We now look at 19 point defects in crystals that contain tantalum. Their substitution energy and distance to the site's neighbours, as given below, come from PBEsol calculations carried out in VASP.

| crystal | crystal structure | defect | substitution energy (eV) | mean distance to neighbours (Å) |
|---|---|---|---|---|
| TaNbN2 | Pmm2 | O-doped, cell of 32 atoms | -0.724 | 2.236 |
| TaAs | I4_1md | Ge-doped, cell of 36 atoms | 0.777 | 2.610 |
| TaS2 | – | Se-doped, sheet, cell of 36 atoms | 0.434 | 2.589 |
| Hf2Ta3C5 | R-3m | S-doped, cell of 30 atoms | -0.048 | 2.454 |
| TaNb3N4 | Cm | C-doped, cell of 24 atoms | 1.979 | 2.216 |
| HfTaMoSi6 | P2 | Pb-doped, cell of 36 atoms | 6.015 | 2.879 |
| TiTaC | Imma | Nb-doped, cell of 24 atoms | 0.331 | 2.175 |
| TaNbP2 | C2 | Zr-doped, cell of 36 atoms | -0.388 | 2.568 |
| TaCo2 | cubic Laves | W-doped, cell of 24 atoms | 0.673 | 2.385 |
| ZrHfTaS6 | – | As-doped, sheet, cell of 27 atoms | 2.140 | 2.624 |
| LuScTa2O8 | P2 | Ir-doped, cell of 24 atoms | 8.845 | 1.976 |
| Ta2O5 | Pbam | W-doped, cell of 28 atoms | 3.390 | 1.882 |
| Li2TaNbO6 | R3 | Sn-doped, cell of 40 atoms | 6.699 | 2.080 |
| TaNbO5 | Pm | Ti-doped, cell of 28 atoms | 1.201 | 1.978 |
| YTaO4 | P2/c | Zr-doped, cell of 24 atoms | 1.247 | 2.118 |
| TaRu | R-3m | Ti-doped, cell of 32 atoms | -0.599 | 2.792 |
| TaAlFe2 | Heusler | Mn-doped, cell of 32 atoms | 0.492 | 2.529 |
| TaCo3 | Cu3Au type | Sc-doped, cell of 32 atoms | 0.758 | 2.566 |
| TaSiC2 | P3m1 | N-doped, cell of 36 atoms | -2.048 | 2.013 |

In this table, the substitution energy and the distance to the site's neighbours show no clear relation to each other. The highest substitution energy in the table belongs to Ir-doped LuScTa2O8 (8.845 eV). The lowest substitution energy belongs to N-doped TaSiC2 (-2.048 eV). Averaged over the 5 crystals that contain oxygen, the substitution energy is 4.276 eV, compared with 0.699 eV for the remaining crystals. We treat the defects as neutral, and we take the pure elements as the reservoir for atoms that are added or removed.